We calculated the density of states near the Fermi level, volume per atom and density of 9 crystals of two elements using MS-PBEl as implemented in VASP 6.6.1. The table below collects the values. Unlike the other columns, the mean atomic mass required no calculation beyond the formula.

```
crystal  structure  DOS within 0.2 eV of the Fermi level (states/eV per atom)  mean atomic mass (u)  volume per atom (Å³)  density (g/cm³)
TaW           Cmmm                                                      0.722                 182.4                 16.57            18.27
In3Ir2       P-3m1                                                      0.588                 145.8                 19.32            12.53
Mn2P        I4/mcm                                                      1.001                  46.9                 10.57             7.37
Ir3Si2       P-3m1                                                      0.199                 126.6                 13.98            15.03
Pt3Si2       P-3m1                                                      0.378                 128.3                 15.68            13.59
Pd3Si2       P-3m1                                                      0.484                  75.1                 14.86             8.39
V2In        I4/mmm                                                      0.678                  72.2                 15.95             7.52
WSi2        I4/mmm                                                      0.080                  80.0                 13.44             9.89
IrRu         P-3m1                                                      0.928                 146.6                 13.71            17.76
```

The mean atomic mass and the density tended to go up together in this table. The tendency did not hold for In3Ir2 and Ir3Si2. Although In3Ir2 had the higher mean atomic mass, 145.8 u against 126.6 u, its density was lower (12.53 g/cm³ against 15.03 g/cm³). Although the atoms of In3Ir2 were heavier, it was the less dense of the two. They occupied 19.32 Å³ each, compared with 13.98 Å³ in Ir3Si2, and density is mean atomic mass over volume per atom.